We calculated the band gaps of 10 crystals that contain selenium with HSE06@PBE in GPAW 26.7.0 and give the results in the table. Structural relaxation was done first, with r2SCAN, and the calculations here were run on the resulting structures. The mean atomic mass is not a calculated result. It follows directly from the formula.

```
crystal        structure  mean atomic mass (u)  band gap (eV)
Be4Se3S5              P1                    36           1.55
Na2Se       antifluorite                    42           2.96
NaLiSe2         P6_3/mmc                    47           1.24
Rb4B4Se9S3            P1                    60           2.66
Ga4SnSe7              Pc                    79           2.45
Rb2Se       antifluorite                    83           2.64
SrIn2Se4            Cccm                    90           2.53
Mg2PbTe2Se            Cm                    98           1.72
BiSeCl              Pnma                   108           2.39
Lu2Se3              R-3c                   117           2.91
```

The band gaps do not follow the mean atomic masses in any clear way in these data. No crystal here has a band gap above that of Na2Se, which is 2.96 eV, and none has one below that of NaLiSe2, which is 1.24 eV.